### Band gaps across crystals that contain hafnium

Calculations with HSE06@PBE in GPAW supplied the band gaps for the 17 crystals that contain hafnium listed here. The geometries were not optimised in these calculations but taken from an earlier relaxation with PBE. The column for mean atomic mass stands apart from the others, since it is obtained from the formula alone.

```
crystal	mean atomic mass (u)	band gap (eV)
MgHfO3 (I4/mcm)	50.16	3.62
Hf5GeN8 (I-4)	76.94	2.97
CsHf2AlS5O (Amm2)	69.32	2.00
Hf2SiGeO8 (R3m)	48.81	6.14
MgHfAl2O6 (R32)	35.28	5.55
CsYHf2O6 (P4/mmm)	67.48	4.73
HfPtSi (half-Heusler)	133.89	1.50
HfPbSO2 (P4/mmm)	89.95	2.08
MgHfN2 (I-42d)	57.70	3.68
HfGePb2N4 (Cm)	90.19	2.59
Hf2SeSCl4 (P4/mmm)	76.23	1.99
BaHfO2F2 (R3m)	64.30	6.39
HfTeO5 (Pnma)	55.16	3.19
MgHf2ZnO6 (R3)	54.27	5.80
Sr3Hf2SnO9 (P4/mmm)	58.84	4.31
Hf3GeO8 (P2/m)	61.34	4.08
HfCdO3 (R32)	67.78	3.76
```

Broadly speaking, band gap and mean atomic mass move in opposite directions in this table. One departure from the rule concerns BaHfO2F2 and MgHfO3. Although BaHfO2F2 has the larger band gap (6.39 eV, compared with 3.62 eV), its mean atomic mass of 64.30 u is higher than the 50.16 u of MgHfO3. Averaged over the 3 crystals that contain sulfur, the band gap is 2.02 eV. For the remainder, the average is 4.17 eV. Among these crystals, BaHfO2F2 has the largest band gap, at 6.39 eV, and HfPtSi the smallest, at 1.50 eV. It should be kept in mind that such calculations say nothing about whether every one of these crystals can be synthesised. Some are known only as theoretical structures.